**Calculated maximum gap near the Fermi level, maximum atomic spin moment and defect formation energy for point defects in crystals that contain hydrogen**

Using GPAW with r2SCAN, the maximum gap near the Fermi level, maximum atomic spin moment and defect formation energy of 9 point defects in crystals that contain hydrogen were calculated, and they are listed in the following table.

```
crystal	crystal structure	defect	max. gap near the Fermi level (eV)	max. spin moment of an atom (μB)	defect formation energy (eV)
KH	rock salt	H vacancy, cell of 31 atoms	2.46	0.0	1.13
NaH	rock salt	Na vacancy, cell of 53 atoms	4.37	0.0	2.93
H4NF	P6_3mc	F vacancy, cell of 35 atoms	5.16	0.0	6.04
RbH	rock salt	Rb vacancy, cell of 31 atoms	3.36	0.0	2.72
SrHBr	P4/nmm	H vacancy, cell of 23 atoms	2.74	0.0	1.45
CaMg3H8	Immm	H vacancy (next to 1 Ca, 1 H and 2 Mg), cell of 23 atoms	2.17	0.0	1.38
CsCaH3	cubic perovskite	Ca vacancy, cell of 39 atoms	3.17	0.1	7.67
Li2PtH4	I4/mmm	H vacancy, cell of 27 atoms	0.89	0.3	1.45
Sr2FeH6	Fm-3m	H vacancy, cell of 35 atoms	1.27	0.5	1.62
```

The largest maximum gap near the Fermi level belongs to the F vacancy in H4NF, at 5.16 eV, while the H vacancy in Li2PtH4 has the smallest, at 0.89 eV. As a tendency, the maximum gap near the Fermi level increases with the defect formation energy, so crystals with a higher defect formation energy mostly show a larger maximum gap near the Fermi level. Compared with the H vacancy in KH, the H vacancy in Li2PtH4 has a higher defect formation energy (1.45 eV against 1.13 eV) but a smaller maximum gap near the Fermi level (0.89 eV against 2.46 eV), which runs against the trend. Likewise, the Ca vacancy in CsCaH3 has a higher defect formation energy than the Na vacancy in NaH (7.67 eV and 2.93 eV), while its maximum gap near the Fermi level is smaller, with 3.17 eV compared with 4.37 eV.

Each defect is neutral, and its energy is calculated for atoms exchanged with the pure elements.